### Computed lattice parameter c, minimum direct gap and static permittivity of crystals of space group I4_1/a

The lattice parameter c, minimum direct gap and static permittivity shown here were obtained from PBEsol calculations in VASP 6.6.1 for 11 crystals of space group I4_1/a.

| crystal | c (Å) | minimum direct gap (eV) | static relative permittivity |
|---|---|---|---|
| ZrHfO4 | 10.3072 | 4.243 | 55.27 |
| HfTiO4 | 10.3225 | 3.342 | 31.21 |
| LiLuF4 | 10.4978 | 7.201 | 7.93 |
| YTaO4 | 10.8486 | 4.596 | 24.38 |
| YNbO4 | 10.8787 | 4.014 | 21.26 |
| YVO4 | 11.1255 | 2.720 | 16.43 |
| CaMoO4 | 11.3062 | 3.354 | 11.81 |
| AgReO4 | 11.3211 | 1.869 | 9.49 |
| WPbO4 | 11.9082 | 3.193 | 21.93 |
| BaWO4 | 12.5263 | 4.652 | 9.36 |
| RbTcO4 | 13.0944 | 3.576 | 5.54 |

At the top end, the static permittivity of ZrHfO4 was 55.27. At the bottom end was RbTcO4, with a static permittivity of 5.54. When the crystals were compared, those with a higher static permittivity mostly had a smaller lattice parameter c. The trend was broken by WPbO4 and LiLuF4: although the static permittivity of WPbO4 (21.93) was higher than that of LiLuF4 (7.93), its lattice parameter c (11.9082 Å) was larger than that of LiLuF4 (10.4978 Å). In the series YVO4 16.43, YNbO4 21.26, YTaO4 24.38, only one element changed, moving down a group of the periodic table, and the static permittivity increased at every step.